### Crystals that contain gallium: formation energy and maximum zone-centre phonon frequency without LO shift

The formation energy and maximum zone-centre phonon frequency without LO shift of 9 crystals that contain gallium were calculated with PET-MAD-S 1.6+D3(BJ). The program was UPET. The results are in the table.

```
crystal            formation energy (eV/atom)  max. phonon at Γ, no LO shift (cm⁻¹)
AlGa2As3 (Cmc2_1)                     -0.4800                                 356.9
AlGa4Sb5 (I-4)                        -0.2146                                 312.5
Ga3In2N5 (C2)                         -0.4668                                 658.7
Al7GaP8 (R3m)                         -0.6942                                 487.9
Ga4Se3S (P-6m2)                       -0.7204                                 338.5
Al2GaP2N (P3m1)                       -0.5856                                 607.9
GaInS2 (R3m)                          -0.7660                                 330.2
GaIn3Se2S2 (P3m1)                     -0.6923                                 298.4
GaAl3N4 (P3m1)                        -1.4457                                 823.6
```

Sort the crystals by formation energy. The maximum zone-centre phonon frequency without LO shift then rises and falls without a clear trend. The maximum zone-centre phonon frequency without LO shift ranges from 298.4 cm⁻¹ for GaIn3Se2S2 to 823.6 cm⁻¹ for GaAl3N4. The mean maximum zone-centre phonon frequency without LO shift is 696.7 cm⁻¹ for the 3 crystals that contain nitrogen. For the others it is 354.1 cm⁻¹.